**Change in volume per atom, substitution energy and density of states near the Fermi level of germanium-doped crystals: calculated values**

We calculated the change in volume per atom, substitution energy and density of states near the Fermi level of 16 germanium-doped crystals using HSE06 as implemented in the unnamed code. The table below collects the values.

\begin{tabular}{lrrrrr}
\hline
crystal & crystal structure & defect & change in volume (\%) & substitution energy (eV) & DOS within 0.4 eV of the Fermi level (states/eV per atom) \\
\hline
YC2 & I4/mmm & Ge-doped, cell of 24 atoms & 3.3 & 2.10 & 0.2 \\
FeSi & CsCl type & Ge-doped, cell of 32 atoms & 0.9 & 1.48 & 0.1 \\
MoSi2 & I4/mmm & Ge-doped, cell of 27 atoms & 0.7 & 0.69 & 0.1 \\
Hf3Si2 & P4/mbm & Ge-doped, cell of 30 atoms & 0.4 & 0.22 & 0.5 \\
BaCu6As2 & P4/mmm & Ge-doped, cell of 36 atoms & 0.2 & 1.10 & 0.2 \\
NbN & WC type & Ge-doped, cell of 36 atoms & 0.2 & 5.38 & 0.1 \\
Sc2AlSi2 & P4/mbm & Ge-doped, cell of 30 atoms & 0.1 & 1.02 & 0.3 \\
AlCo & CsCl type & Ge-doped, cell of 32 atoms & 0.1 & 1.49 & 0.3 \\
In8As5N3 & I-4m2 & Ge-doped, cell of 32 atoms & 0.1 & 1.36 & 0.1 \\
Nb2GaC & P6\_3/mmc & Ge-doped, cell of 32 atoms & -0.2 & 0.12 & 0.3 \\
Ga2Mo2C & P6\_3/mmc & Ge-doped, cell of 40 atoms & -0.3 & 0.04 & 0.3 \\
Ti2GaN & P6\_3/mmc & Ge-doped, cell of 32 atoms & -0.3 & 0.03 & 0.3 \\
TiAl & P4/mmm & Ge-doped, cell of 32 atoms & -0.5 & -0.40 & 0.6 \\
Nb3In & Pm-3n & Ge-doped, cell of 32 atoms & -1.0 & -1.38 & 1.0 \\
Ti2SbP & P6\_3/mmc & Ge-doped, cell of 32 atoms & -1.1 & 0.53 & 0.4 \\
Cu3Sn & P6\_3/mmc & Ge-doped, cell of 24 atoms & -1.9 & 0.22 & 0.2 \\
\hline
\end{tabular}

The change in volume per atom ranged from -1.9 % for Ge-doped Cu3Sn to 3.3 % for Ge-doped YC2. Crystals with a larger change in volume per atom mostly had a higher substitution energy as well. Not every pair followed this tendency. Ge-doped MoSi2 had the larger change in volume per atom (0.7 % against 0.1 % for Ge-doped AlCo), yet its substitution energy was lower: 0.69 eV against 1.49 eV. The 3 crystals that contain carbon had a mean change in volume per atom of 0.9 %, the rest one of -0.2 %.

The defect energies were for neutral defects, with atoms taken from or given to the pure elements.